Calculated formation energy, band gap on the k-point mesh, maximum atomic spin moment and volume per atom of crystals that contain oxygen

Calculations with PBE+U, carried out in VASP 6.6.1, yielded the formation energy, band gap on the k-point mesh, maximum atomic spin moment and volume per atom of the 13 crystals that contain oxygen shown in the table. A gap below 0.1 eV counts as zero.

```
crystal               formation energy (eV/atom)  gap on the k-point mesh (eV)  max. spin moment of an atom (μB)  volume per atom (Å³)
Mn3SbO4F3 (R3)                            −2.253                           2.3                              4.62                 22.47
K3CoO3 (C2/m)                             −1.546                           1.9                              2.92                 18.32
K3ScCo2O6 (Pnnm)                          −2.016                           1.6                              2.86                 17.36
MnI2O6 (P2_1)                             −1.167                           2.6                              4.61                 16.59
BaMn2B2O6 (I4/mcm)                        −2.615                           1.3                              4.60                 14.80
TiCrO3F2 (Cmcm)                           −2.777                           0.0                              2.55                 13.94
Rb2VB2O6 (R-3m)                           −2.550                           1.4                              1.05                 13.38
VCdCuO4 (Cmcm)                            −1.736                           1.2                              0.00                 13.19
Ba4SrMn5O15 (P4/mmm)                      −2.399                           0.0                              3.70                 12.64
KBa2V3O9 (P-3m1)                          −2.650                           0.4                              0.94                 12.36
Ti3TlNiO8 (Cm)                            −2.697                           0.0                              1.76                 11.78
NaLiV4O8 (P-1)                            −2.453                           1.0                              1.88                 11.39
Li5VO5 (C2/c)                             −2.359                           2.7                              0.00                  9.76
```

In most cases, the formation energy is higher where the band gap on the k-point mesh is larger. One departure is seen for BaMn2B2O6, whose band gap on the k-point mesh of 1.3 eV is larger than the 0.0 eV of Ba4SrMn5O15, while its formation energy of −2.615 eV/atom is lower than the −2.399 eV/atom of Ba4SrMn5O15.

A further exception is formed by Li5VO5 and K3CoO3: Li5VO5 has the larger band gap on the k-point mesh of the two (2.7 eV against 1.9 eV), yet its formation energy is lower than that of K3CoO3 (−2.359 eV/atom against −1.546 eV/atom). The formation energy ranges from −2.777 eV/atom for TiCrO3F2 to −1.167 eV/atom for MnI2O6.